### Crystals of space group I4_1md: volume per atom and maximum zone-centre phonon frequency without LO shift

In the following table I have gathered the volume per atom and maximum zone-centre phonon frequency without LO shift of 8 crystals of space group I4_1md, which were obtained from PBE calculations carried out in VASP.

```
crystal	volume per atom (Å³)	max. phonon at Γ, no LO shift (cm⁻¹)
TiSiO4	9.349	848.7
TiGeO4	10.250	780.8
TiSnO4	11.674	730.0
HfSnO4	12.692	752.9
NbNO	13.379	766.0
NbP	15.969	381.2
NbAs	17.713	257.5
Y2TeS2	39.328	314.3
```

Crystals with a larger volume per atom tend to have a lower maximum zone-centre phonon frequency without LO shift, although this is a general tendency and not a strict rule. An example that breaks the trend is NbNO, whose volume per atom of 13.379 Å³ is larger than the 11.674 Å³ of TiSnO4, but whose maximum zone-centre phonon frequency without LO shift of 766.0 cm⁻¹ is higher than the 730.0 cm⁻¹ of TiSnO4.